For 10 crystals of two elements, the density of states near the Fermi level, entropy at 298 K and c-axis Drude plasma energy were calculated with PBEsol, using VASP 6.6.1, and are collected in the table.

| crystal | DOS within 0.2 eV of the Fermi level (states/eV per atom) | entropy at 298 K (J/(K·mol of atoms)) | c-axis Drude plasma energy (eV) |
|---|---|---|---|
| IrO2 (rutile) | 0.48 | 17 | 3.2 |
| WN (WC type) | 0.49 | 24 | 9.0 |
| AlNi (P4/mmm) | 0.41 | 26 | 7.1 |
| Al2Mo (P4/mmm) | 0.49 | 26 | 3.6 |
| ScAl (CsCl type) | 0.41 | 27 | 3.5 |
| TaAl3 (P4/mmm) | 0.41 | 28 | 4.8 |
| ZnNi (P4/mmm) | 0.30 | 30 | 7.9 |
| YZn5 (P6/mmm) | 0.32 | 37 | 5.6 |
| AlAg (P4/mmm) | 0.37 | 37 | 8.4 |
| InPd (CsCl type) | 0.35 | 44 | 7.8 |

Of the listed crystals, InPd has the highest entropy at 298 K, at 44 J/(K·mol of atoms), and IrO2 the lowest, at 17 J/(K·mol of atoms). Where the density of states near the Fermi level is higher, the entropy at 298 K is usually lower. One exception is given by InPd and ZnNi, with values of density of states near the Fermi level of 0.35 states/eV per atom and 0.30 states/eV per atom and values of entropy at 298 K of 44 J/(K·mol of atoms) and 30 J/(K·mol of atoms). Here the crystal with the higher density of states near the Fermi level, InPd, has the higher entropy at 298 K.